## Calculated density and mean nearest-neighbour distance of crystals that contain arsenic

For 16 crystals that contain arsenic, the density and mean nearest-neighbour distance were calculated with r2SCAN using VASP, and the results are given below. The calculations do not settle which of these crystals can actually be made. Some of them exist only on paper.

| crystal | density (g/cm³) | mean nearest-neighbour distance (Å) |
|---|---|---|
| Na3MnAsCO7 (P2_1/m) | 3.3 | 1.747 |
| ScAsO4 (I4_1/amd) | 4.4 | 1.769 |
| B3Sb2As (Imm2) | 5.8 | 2.143 |
| AlIn5As4N2 (Pmm2) | 5.8 | 2.298 |
| HfNi4AsP (Cmmm) | 9.9 | 2.314 |
| ZnBePb2As4 (P1) | 6.5 | 2.406 |
| GaInAsP (Cm) | 5.0 | 2.438 |
| MgGe2SnAs4 (Cm) | 4.8 | 2.504 |
| GaIn3As3P (Pmm2) | 5.3 | 2.512 |
| GaIn5As5P (Cm) | 5.4 | 2.536 |
| Al3GaSb3As (Amm2) | 4.4 | 2.576 |
| AlIn7As8 (P-42m) | 5.4 | 2.588 |
| Ta3Nb3As5P (Cm) | 9.9 | 2.588 |
| NaLiSn4As4 (P2/m) | 5.4 | 2.740 |
| Ba2Ag2BiAs (P-6m2) | 7.0 | 3.033 |
| Rb5Cd2As3 (I4/mmm) | 4.4 | 3.278 |

The mean nearest-neighbour distance and the density show no clear relation in this table.